# Table: band gap, electron affinity and ionisation energy of films with (0001) faces

This table holds band gap, electron affinity and ionisation energy of 14 films with (0001) faces, each computed with r2SCAN using VASP. Relaxation was done separately, with PBE, ahead of these calculations.

| crystal | crystal structure | film | band gap (eV) | electron affinity (eV) | ionisation energy (eV) |
|---|---|---|---|---|---|
| Ge4H(0001) | – | 13 Å, H-capped, H at the surface | 0.2 | 4.196 | 4.444 |
| Al2O3(0001) | R-3c | 4.4 Å | 4.0 | 1.809 | 5.844 |
| Li3Bi(0001) | – | 8 Å, Li at the surface | 1.3 | 1.850 | 3.164 |
| Ge3N4(0001) | P6_3/m | 7.8 Å | 1.0 | 5.165 | 6.187 |
| Si3N4(0001) | P6_3/m | 4.4 Å | 1.6 | 4.459 | 6.033 |
| MgSiO3(0001) | R-3 | 9.2 Å | 4.7 | 0.678 | 5.405 |
| SiO2(0001) | P3_221 | 9.2 Å | 4.1 | 4.678 | 8.760 |
| Ge3H(0001) | – | 10 Å, H-capped, H at the surface | 0.4 | 4.157 | 4.532 |
| Li2AgP(0001) | P6_3/mmc | 3.8 Å | 0.3 | 1.610 | 1.899 |
| Rh2O3(0001) | R-3c | 7.0 Å | 0.5 | 4.521 | 5.055 |
| SiGe(0001) | R-3m | 12.9 Å, H-capped | 1.2 | 3.539 | 4.788 |
| K3P(0001) | P6_3/mmc | 10.1 Å | 0.5 | 1.551 | 2.059 |
| MgO(0001) | P6_3/mmc | 12.7 Å | 3.9 | 1.852 | 5.784 |
| GeO2(0001) | P3_221 | 5.8 Å | 2.5 | 6.061 | 8.576 |

Where the band gap is larger, the ionisation energy is higher in most cases. MgSiO3(0001) and Ge3N4(0001) run against this: MgSiO3(0001) has the larger band gap (4.7 eV against 1.0 eV), yet its ionisation energy is lower, 5.405 eV against 6.187 eV.